### Crystals of space group P4/nmm: density and volume per atom

I ran PBEsol calculations in VASP 6.6.1 for 14 crystals of space group P4/nmm, and the table gives the resulting density and volume per atom. The mean atomic mass is not a result of the calculations. It follows directly from the formula.

```
crystal  mean atomic mass (u)  density (g/cm³)  volume per atom (Å³)
BeCl                       22             2.33                 15.86
NiO                        37             6.25                  9.93
Be2Sb                      47             5.43                 14.25
BaMgPF                     53             4.03                 21.78
BaMgAsF                    64             4.65                 22.82
BaMgSbF                    76             4.92                 25.50
NaPtN                      77             8.44                 15.22
LaAgS2                     78             5.77                 22.38
EuCuTeF                    91             7.59                 19.80
HfSiSe                     95             8.98                 17.60
AgPbSeF                   103             8.77                 19.55
CsPbP                     124             5.93                 34.61
PbSe                      143             8.63                 27.53
InBi                      162             9.20                 29.21
```

At the upper end of the volume per atom values is CsPbP with 34.61 Å³. At the lower end is NiO with 9.93 Å³. Crystals with a higher mean atomic mass tend to have a larger volume per atom as well, although the trend is not strict. This does not hold for HfSiSe and BaMgAsF. Although the mean atomic mass of HfSiSe is higher (95 u compared with 64 u), its volume per atom is smaller (17.60 Å³ compared with 22.82 Å³). Likewise, AgPbSeF has a higher mean atomic mass than BaMgSbF (103 u compared with 76 u), while the volume per atom of AgPbSeF, 19.55 Å³, is smaller than the 25.50 Å³ found for BaMgSbF. For BaMgPF 21.78 Å³, BaMgAsF 22.82 Å³, BaMgSbF 25.50 Å³, with one element exchanged down the periodic table, the volume per atom increases monotonically. Of the crystals listed, 3 contain lead. Their mean volume per atom is 27.23 Å³, while the others have a mean of 19.49 Å³. BaMgSbF and NaPtN have nearly the same mean atomic mass (76 u and 77 u), but clearly different volumes per atom (25.50 Å³ and 15.22 Å³).